Calculated minimum direct gap, volume per atom and effective electron mass for 7 crystals that contain silicon (PBE, SIESTA). Bear in mind that some of these crystals exist only on paper. Calculations like these do not show whether they can be made.

```
crystal	minimum direct gap (eV)	volume per atom (Å³)	electron mass (mₑ)
Ga2In2SiO8 (C2/m)	1.4	12.69	0.24
ZnSi2SnO7 (C2)	2.8	11.75	0.37
TiPtSi (half-Heusler)	1.7	17.17	0.53
SiO2 (P3_121)	5.9	12.57	0.54
LaLuSi2O7 (C2)	4.6	13.80	0.55
Ca2SiCO6 (R32)	4.0	13.48	0.74
HfSiO4 (P-42_1m)	3.0	10.37	1.63
```

Range of volume per atom: from 10.37 Å³ for HfSiO4 up to 17.17 Å³ for TiPtSi. In this table the effective electron mass and the volume per atom show no clear relation. The effective electron mass hardly differs between TiPtSi (0.53 mₑ) and SiO2 (0.54 mₑ), yet the volume per atom does: 17.17 Å³ against 12.57 Å³.